### Point defects in crystals that contain indium: maximum shift of a host atom and defect formation energy

The table covers 17 point defects in crystals that contain indium. Each row gives the maximum shift of a host atom and defect formation energy as calculated with PBE in VASP 6.6.1.

| crystal | crystal structure | defect | max. shift of a host atom (Å) | defect formation energy (eV) |
|---|---|---|---|---|
| GaInCu2S4 | I-4 | S interstitial, cell of 33 atoms | 0.9 | 1.9 |
| Ga2In3Sb2As3 | R3m | H interstitial, cell of 31 atoms | 0.5 | 0.8 |
| GaInAsP | R3m | P vacancy, cell of 27 atoms | 0.4 | 2.4 |
| GaInP2 | P-4m2 | P-on-Ga antisite, cell of 32 atoms | 0.0 | 2.5 |
| GaInAs2 | R3m | In-on-Ga antisite, cell of 28 atoms | 0.1 | 0.1 |
| ScAl2In3N6 | P3m1 | N vacancy (next to 3 Al and 1 In), cell of 35 atoms | 0.4 | 3.1 |
| GaIn5N6 | P3m1 | In interstitial, cell of 37 atoms | 1.5 | 4.1 |
| InF3 | R-3c | F vacancy, cell of 31 atoms | 0.1 | 1.3 |
| In2TeC | R3m | Te vacancy, cell of 27 atoms | 0.4 | 0.7 |
| Sc4AlIn2N7 | R3m | In-on-Sc antisite (site 2 of 4), cell of 42 atoms | 0.1 | 4.6 |
| Ga4InSb5 | R3m | Ga-on-Sb antisite (site 3 of 5), cell of 30 atoms | 0.2 | 1.0 |
| Al2InSb3 | P3m1 | Cu interstitial, cell of 25 atoms | 0.2 | 1.4 |
| Sc3In2N5 | C2/m | Sc vacancy (site 1 of 2), cell of 29 atoms | 0.2 | 8.7 |
| AlInSbP | Pmm2 | Al-on-In antisite, cell of 32 atoms | 0.1 | −0.4 |
| Ti4AlInN2 | P-6m2 | Al interstitial, cell of 33 atoms | 1.7 | 2.5 |
| Al2In2Sb3As | Pmm2 | As-on-Sb antisite (site 1 of 2), cell of 32 atoms | 0.2 | −0.4 |
| GaIn3As3P | R3m | In-on-P antisite, cell of 32 atoms | 0.2 | 1.6 |

I could not find a consistent link between the defect formation energy and the maximum shift of a host atom in these data. The 3 crystals that contain scandium have a mean defect formation energy of 5.5 eV, against 1.4 eV for the rest. Defects are taken as neutral, and atoms removed or added are exchanged with the pure elements.